Below are the mean nearest-neighbour distance, shear modulus and Poisson's ratio of 9 crystals of space group P4mm that contain nitrogen. All values were calculated with PET-OMAD-S using UPET.

```
crystal,mean nearest-neighbour distance (Å),shear modulus (GPa),Poisson's ratio
Ti2ZnN2,1.97,30,0.369
ScAl2InN4,2.01,58,0.371
Nb2V2CN3,2.07,128,0.309
Ti2Nb2CN3,2.11,160,0.259
Hf2Nb2CN3,2.17,158,0.244
Hf3TiCN3,2.17,165,0.229
Hf3WCN3,2.18,137,0.282
Zr2Nb2CN3,2.19,145,0.253
Y2ScInN4,2.27,109,0.235
```

Where the Poisson's ratio is higher, the mean nearest-neighbour distance is usually smaller. The trend does not hold for Zr2Nb2CN3 compared with Hf3TiCN3. With 0.253 against 0.229, Zr2Nb2CN3 has the higher Poisson's ratio, but its mean nearest-neighbour distance of 2.19 Å is larger than that of Hf3TiCN3, which is 2.17 Å. The mean nearest-neighbour distance is largest for Y2ScInN4 and smallest for Ti2ZnN2, with values of 2.27 Å and 1.97 Å.